# Sodium vacancies: maximum shift of a host atom and outward shift of the neighbours

In the following table I have gathered the maximum shift of a host atom and outward shift of the neighbours of 14 sodium vacancies, which were obtained from PBEsol calculations carried out in GPAW.

```
crystal      crystal structure                                                                 defect  max. shift of a host atom (Å)  mean outward shift of neighbours (Å)
Na6TlBi                   R-3m            Na vacancy (next to 1 Bi, 10 Na and 3 Tl), cell of 31 atoms                          1.067                                 -0.20
Na6GeSe                  P-6m2                            Na vacancy (11-fold site), cell of 23 atoms                          0.942                                 -0.28
Na2Li4InSb                R-3m                                           Na vacancy, cell of 31 atoms                          0.731                                 -0.17
Na2Li2TeSe                 R3m             Na vacancy (next to 6 Li, 3 Se and 1 Te), cell of 23 atoms                          0.597                                 -0.20
NaPt3B                  P6/mmm                            Na vacancy (14-fold site), cell of 29 atoms                          0.408                                 -0.05
Na3Bi                 P6_3/mmc                            Na vacancy (11-fold site), cell of 23 atoms                          0.333                                 -0.12
Na14Mn2O9                  P-3                             Na vacancy (site 1 of 3), cell of 24 atoms                          0.250                                  0.20
Na3Li3I2Cl4               P2/m                    Na vacancy (next to 3 Cl and 3 I), cell of 23 atoms                          0.221                                 -0.01
NaH                     I4/mmm  Na vacancy, +0.5% biaxial strain in the (001) plane, cell of 31 atoms                          0.172                                  0.17
NaS                   P6_3/mmc                             Na vacancy (site 2 of 2), cell of 31 atoms                          0.113                                  0.00
NaMnAs                  P4/nmm                                           Na vacancy, cell of 23 atoms                          0.110                                 -0.03
NaCl                 rock salt                                           Na vacancy, cell of 31 atoms                          0.085                                  0.08
NaSi2                   P4_132                                           Na vacancy, cell of 23 atoms                          0.062                                 -0.02
NaI                  rock salt                                           Na vacancy, cell of 31 atoms                          0.055                                  0.06
```

Crystals with a larger maximum shift of a host atom tend to have a smaller outward shift of the neighbours, although this is a general tendency and not a strict rule. The Na vacancy in Na14Mn2O9 does not follow this trend, however: its maximum shift of a host atom is larger than that of the Na vacancy in NaSi2 (0.250 Å against 0.062 Å), yet its outward shift of the neighbours, 0.20 Å, is larger than the -0.02 Å of the Na vacancy in NaSi2. The two ends of the range of maximum shift of a host atom are the Na vacancy in Na6TlBi, with the largest maximum shift of a host atom of 1.067 Å, and the Na vacancy in NaI, with the smallest maximum shift of a host atom of 0.055 Å.